Here we compare 7 crystals of four elements. For each one the table gives the maximum zone-centre phonon frequency without LO shift, bulk modulus and shear modulus. The values come from SevenNet-0+D3(BJ) calculations in SevenNet 0.13.0.

\begin{tabular}{lrrr}
\hline
crystal & max. phonon at Γ, no LO shift (cm⁻¹) & bulk modulus (GPa) & shear modulus (GPa) \\
\hline
GaTlSeS (P3m1) & 251 & 36.85 & 11.85 \\
Bi4Sb2Te5Se (P3m1) & 157 & 40.66 & 12.59 \\
ZnBe2Cd3Se6 (P1) & 511 & 59.18 & 19.62 \\
Sc2GaInO6 (P-6m2) & 696 & 167.39 & 61.11 \\
Y2ScAlO6 (C2/m) & 714 & 170.86 & 67.74 \\
ScAlIn2O6 (C2/m) & 677 & 173.50 & 79.93 \\
WSiGe2O8 (C2/m) & 815 & 216.11 & 106.45 \\
\hline
\end{tabular}

WSiGe2O8 has the highest bulk modulus in the table, at 216.11 GPa. GaTlSeS has the lowest, at 36.85 GPa. Sort the crystals by bulk modulus. They then stand in exactly the same order as when sorted by shear modulus. The mean bulk modulus is 45.56 GPa for the 3 crystals that contain selenium and 181.97 GPa for all others.